### Computed longitudinal speed of sound, transverse speed of sound and Poisson's ratio of crystals that contain tellurium

Listed below are 11 crystals that contain tellurium. For each, the longitudinal speed of sound, transverse speed of sound and Poisson's ratio were obtained by calculation with PBEsol+D3 in SIESTA.

```
crystal     structure  longitudinal speed of sound (km/s)  transverse speed of sound (km/s)  Poisson's ratio
Zn2TeSe        Pmn2_1                               3.899                             1.902             0.34
Zn4TeS3          P3m1                               4.794                             2.309             0.35
Zn3Te2S         I-4m2                               4.345                             2.079             0.35
ZnCdTe2           R3m                               3.567                             1.704             0.35
Zn4TeSe3        P-43m                               4.229                             2.015             0.35
ZnCdTe2          P3m1                               3.535                             1.666             0.36
MgCdTe2           R3m                               3.423                             1.550             0.37
Cd2HgTe2Se      I-4m2                               3.213                             1.387             0.39
Cd4Te3S          Pmm2                               3.366                             1.450             0.39
Cd4TeSe3        P-43m                               3.612                             1.534             0.39
MgHgTeSe         Pmm2                               3.241                             1.376             0.39
```

The longitudinal speed of sound and the transverse speed of sound tend to rise together across the table. A counterexample is provided by Cd4TeSe3 and ZnCdTe2 (P3m1). The longitudinal speed of sound is 3.612 km/s for Cd4TeSe3 and 3.535 km/s for ZnCdTe2 (P3m1), so that of Cd4TeSe3 is higher. The transverse speed of sound is 1.534 km/s for Cd4TeSe3 and 1.666 km/s for ZnCdTe2 (P3m1), so that of Cd4TeSe3 is lower. The transverse speed of sound ranges from 1.376 km/s for MgHgTeSe to 2.309 km/s for Zn4TeS3. Averaged over the 6 crystals that contain zinc, the transverse speed of sound is 1.946 km/s, compared with 1.459 km/s for the others.